Listed below are the bulk modulus and minimum optical phonon frequency of 11 crystals that contain calcium. The values were calculated with MACE 0.3.16 at the MACE-MPA-0 level.

\begin{tabular}{lrrr}
\hline
crystal & structure & bulk modulus (GPa) & min. optical phonon at Γ (cm⁻¹) \\
\hline
CaLu2ZrCu4 & R-3m & 67 & 63.97 \\
CaSi2Ge2 & P-3m1 & 56 & 49.31 \\
SrCaAl4Si4 & P2/m & 61 & 109.18 \\
CaLaTi2O6 & Fm-3m & 198 & -189.94 \\
CaAl2C2 & P2/m & 104 & 149.70 \\
CaZn3O4 & P3m1 & 106 & 50.33 \\
Ca3SnSe4 & Pmmm & 46 & 44.47 \\
CaGa2Si2O8 & P-3c1 & 90 & 58.68 \\
CaSnSO2 & P4/mmm & 77 & -270.47 \\
CaZr2Pb2 & P4/nmm & 52 & 29.79 \\
CaIn2Si2O8 & P-3c1 & 83 & 20.67 \\
\hline
\end{tabular}

Among the crystals listed, CaAl2C2 exhibits the highest minimum optical phonon frequency, at 149.70 cm⁻¹, while CaSnSO2 exhibits the lowest, at -270.47 cm⁻¹. The minimum optical phonon frequency and the bulk modulus of the listed crystals do not appear to be correlated in any clear way. For the 5 crystals that contain oxygen, the minimum optical phonon frequency averages -66.15 cm⁻¹, against 74.40 cm⁻¹ for all other entries. By convention, imaginary phonon frequencies are shown as negative numbers in the table. Any such frequency implies that the structure is not stable in its present form.